The table lists 8 crystals of space group P6/mmm with their Grüneisen parameter, elastic constant C13 and Debye temperature, calculated with PBEsol in VASP.

```
crystal  Grüneisen parameter at 300 K  C13 (GPa)  elastic Debye temperature (K)
HfNb3B8                         1.645     181.88                          828.4
Hf3NbB8                         1.478     155.83                          747.2
LaRu3B2                         2.129     148.62                          461.6
YZr3B8                          1.327     118.45                          918.3
InNi                            1.713      62.43                          335.9
HfAl3B8                         1.768      51.73                          756.2
SrZn5                           1.883      41.67                          302.8
Mg3ScB8                         1.275      41.15                         1078.5
```

The largest Grüneisen parameter in the table is found for LaRu3B2 (2.129), the smallest for Mg3ScB8 (1.275). A tendency is seen for the Grüneisen parameter to be smaller in crystals whose Debye temperature is higher. HfNb3B8 and Hf3NbB8 run against this. HfNb3B8 has the higher Debye temperature (828.4 K against 747.2 K), but its Grüneisen parameter, 1.645, is larger than the 1.478 of Hf3NbB8.